The entries of the following table give the maximum atomic spin moments of 10 crystals of space group R32, as computed with r2SCAN in VASP. All structures entering these calculations had previously been relaxed with PBE. The column for the mean atomic mass requires no calculation, as its values are determined by the chemical formula alone.

| crystal | max. spin moment of an atom (μB) | mean atomic mass (u) |
|---|---|---|
| Sc2TiBiO6 | 0.423 | 44.28 |
| Ti2NbPbO6 | 0.518 | 49.18 |
| HfTi2PbO6 | 0.816 | 57.74 |
| HfFe2PbO6 | 4.132 | 59.34 |
| LaAl2FeO6 | 4.061 | 34.47 |
| LaFe2SbO6 | 4.007 | 46.84 |
| SrZrFe2O6 | 3.955 | 38.65 |
| BaHfFe2O6 | 4.124 | 52.35 |
| ZrTi2PbO6 | 0.801 | 49.02 |
| FeNiO3 | 3.343 | 32.51 |

No clear relation between the mean atomic mass and the maximum atomic spin moment is apparent in this table. Averaged over the 4 crystals that contain titanium, the maximum atomic spin moment is 0.639 μB, compared with 3.937 μB for the others. Among all entries, the largest maximum atomic spin moment is found for HfFe2PbO6 and the smallest maximum atomic spin moment for Sc2TiBiO6, with values of 4.132 μB and 0.423 μB respectively.